### Crystals of space group P3m1 that contain tin: density and formation energy

I calculated the density and formation energy of 7 crystals of space group P3m1 that contain tin with SevenNet-0, using SevenNet 0.13.0, and collected the results in the following table. The column with the mean atomic mass was added from the formulas and was not an output of the calculations.

```
crystal     mean atomic mass (u)  density (g/cm³)  formation energy (eV/atom)
Si7Ge4SnC4                    41             4.44                        0.18
Si3Sn                         51             3.58                        0.13
Si5Sn                         43             3.21                        0.09
GeSnCO                        55             5.68                        0.06
Si3Ge5Sn2                     68             4.59                        0.05
Ni4Cu5Sn3                     76             9.20                       -0.06
Zn2SnO3                       50             5.66                       -1.27
```

Of all the crystals in the table, Si7Ge4SnC4 had the highest formation energy (0.18 eV/atom), and Zn2SnO3 had the lowest formation energy (-1.27 eV/atom). When the crystals were compared, those with a higher density mostly had a lower formation energy. The trend was broken by Si7Ge4SnC4 and Si5Sn: although the density of Si7Ge4SnC4 (4.44 g/cm³) was higher than that of Si5Sn (3.21 g/cm³), its formation energy (0.18 eV/atom) was higher than that of Si5Sn (0.09 eV/atom).